Calculations with Stillinger-Weber in LAMMPS 22 Jul 2025 gave the lattice parameter a and longitudinal speed of sound of 11 crystals of space group P-43m shown in the table. The column for mean atomic mass is computed from the formula alone.

| crystal | mean atomic mass (u) | a (Å) | longitudinal speed of sound (km/s) |
|---|---|---|---|
| Hg4Te3Se | 158.02 | 6.37 | 2.8 |
| Hg4TeSe3 | 145.86 | 6.18 | 3.0 |
| Cd3HgTe4 | 131.03 | 6.47 | 3.2 |
| ZnHg3Se4 | 122.88 | 5.98 | 3.3 |
| Hg4TeS3 | 128.27 | 6.00 | 3.3 |
| CdHg3S4 | 105.30 | 5.85 | 3.9 |
| Zn3HgSe4 | 89.08 | 5.77 | 4.1 |
| Cd4Se3S | 89.83 | 6.00 | 4.2 |
| Cd3HgS4 | 83.26 | 5.84 | 4.5 |
| Cd4SeS3 | 78.10 | 5.89 | 4.7 |
| Zn4SeS3 | 54.58 | 5.50 | 5.3 |

- A higher mean atomic mass mostly goes with a lower longitudinal speed of sound.
- One exception: mean atomic mass is 89.83 u for Cd4Se3S and 89.08 u for Zn3HgSe4, while longitudinal speed of sound is 4.2 km/s for Cd4Se3S and 4.1 km/s for Zn3HgSe4, so the longitudinal speed of sound of Cd4Se3S is higher despite its higher mean atomic mass.
- Mean longitudinal speed of sound: 3.5 km/s for the 8 crystals that contain mercury, 4.7 km/s for the rest.